I calculated the ionisation energy, electron affinity and minimum direct gap of 6 films with (11-20) faces with PBEsol+D3(BJ) in GPAW 26.7.0. The results are in the table. The crystal structures had been relaxed with PBE before these calculations.

| crystal | crystal structure | film | ionisation energy (eV) | electron affinity (eV) | minimum direct gap (eV) |
|---|---|---|---|---|---|
| HgZnTe2(11-20) | R3m | 11.3 Å | 5.07 | 4.25 | 0.8 |
| GaInP2(11-20) | R3m | 8.1 Å | 5.35 | 4.01 | 1.5 |
| Al2SbAs(11-20) | R3m | 4.2 Å | 5.43 | 3.76 | 1.8 |
| ZnSiN2(11-20) | R3m | 7.6 Å | 5.60 | 4.41 | 1.2 |
| Cs2HF(11-20) | R-3m | 8.8 Å | 3.08 | 0.68 | 2.5 |
| Sb(11-20) | R-3m | 6.6 Å | 4.62 | 4.29 | 0.5 |

There is a tendency for the minimum direct gap to be smaller in crystals whose electron affinity is larger. An exception is ZnSiN2(11-20): its electron affinity is larger than that of HgZnTe2(11-20) (4.41 eV against 4.25 eV), yet its minimum direct gap is larger (1.2 eV against 0.8 eV). The electron affinity ranges from 0.68 eV for Cs2HF(11-20) to 4.41 eV for ZnSiN2(11-20).